Computed Debye temperature, longitudinal speed of sound and Young's modulus, crystals of four elements

The table below lists the Debye temperature, longitudinal speed of sound and Young's modulus of 15 crystals of four elements, which we calculate with PET-OMAD-S in UPET 0.3.1.

<table>
<tr><th>crystal</th><th>elastic Debye temperature (K)</th><th>longitudinal speed of sound (km/s)</th><th>Young's modulus (GPa)</th></tr>
<tr><td>Nb3V3CN5 (Cm)</td><td>747</td><td>8.5</td><td>432.3</td></tr>
<tr><td>ZrHf2NbN4 (Cmmm)</td><td>530</td><td>6.4</td><td>358.7</td></tr>
<tr><td>HfAlIrRu (F-43m)</td><td>387</td><td>5.2</td><td>291.5</td></tr>
<tr><td>HfVMoC2 (R3m)</td><td>473</td><td>6.0</td><td>268.6</td></tr>
<tr><td>YScIn2N4 (Cm)</td><td>535</td><td>6.6</td><td>246.2</td></tr>
<tr><td>AlTlPN (Pmc2_1)</td><td>318</td><td>4.8</td><td>105.0</td></tr>
<tr><td>BaCuSF (P4/nmm)</td><td>293</td><td>4.3</td><td>79.9</td></tr>
<tr><td>AlIn4As3P2 (C2)</td><td>270</td><td>4.5</td><td>74.1</td></tr>
<tr><td>Al3Ga2Sb4As (Imm2)</td><td>271</td><td>4.4</td><td>73.0</td></tr>
<tr><td>Al7InSb7As (Cm)</td><td>271</td><td>4.5</td><td>70.5</td></tr>
<tr><td>BeCd2SeS2 (Imm2)</td><td>267</td><td>4.5</td><td>63.8</td></tr>
<tr><td>BaSrMg4Sb4 (C2/m)</td><td>248</td><td>4.0</td><td>59.7</td></tr>
<tr><td>Cd2SnPb2Se5 (R3m)</td><td>195</td><td>3.3</td><td>58.8</td></tr>
<tr><td>Mg2Zn4Te3S3 (Cm)</td><td>246</td><td>4.3</td><td>54.3</td></tr>
<tr><td>Bi3SbTe3Se3 (Cm)</td><td>161</td><td>2.7</td><td>43.5</td></tr>
</table>

Nb3V3CN5 shows the highest longitudinal speed of sound in the table, at 8.5 km/s, while Bi3SbTe3Se3 has the lowest, at 2.7 km/s. In most cases, a higher longitudinal speed of sound goes together with a higher Debye temperature. The tendency does not hold for BeCd2SeS2 and BaCuSF. With 4.5 km/s against 4.3 km/s, BeCd2SeS2 has the higher longitudinal speed of sound, yet its Debye temperature (267 K) is lower than that of BaCuSF (293 K). A mean longitudinal speed of sound of 6.6 km/s holds for the 4 crystals that contain nitrogen, against 4.3 km/s for the remaining ones.